For 8 films with (001) faces we computed the minimum direct gap, ionisation energy and electron affinity with HSE06@PBE in GPAW, and the results are collected in the table. We did not relax the structures with the same method. They had been relaxed with PBE before these calculations.

```
crystal      crystal structure    film  minimum direct gap (eV)  ionisation energy (eV)  electron affinity (eV)
ZnS2(001)                 Pa-3  12.0 Å                      3.0                    5.82                   3.340
AlGaO3(001)               C2/m  11.2 Å                      3.2                    8.37                   5.247
ZrO2(001)             I4_1/amd   5.4 Å                      5.6                    7.13                   1.626
SnO2(001)               rutile   9.7 Å                      2.0                    7.88                   5.863
SiO2(001)               rutile   4.0 Å                      4.1                    8.42                   4.592
GeO2(001)             P4_32_12   9.1 Å                      3.7                    9.50                   5.812
AgCl(001)            rock salt  16.8 Å                      3.8                    6.71                   4.229
ZnO(001)             rock salt  10.8 Å                      3.4                    6.59                   4.266
```

The electron affinity and the ionisation energy broadly move together here. Where the electron affinity is larger, the ionisation energy is mostly higher too. Compare SnO2(001) with SiO2(001). Although SnO2(001) has a larger electron affinity (5.863 eV versus 4.592 eV), its ionisation energy is lower (7.88 eV versus 8.42 eV). A similar electron affinity does not mean a similar ionisation energy. SnO2(001) and GeO2(001) have 5.863 eV and 5.812 eV for the electron affinity, but 7.88 eV and 9.50 eV for the ionisation energy. Among these crystals, ZnS2(001) has the lowest ionisation energy, 5.82 eV, while GeO2(001) has the highest ionisation energy, 9.50 eV.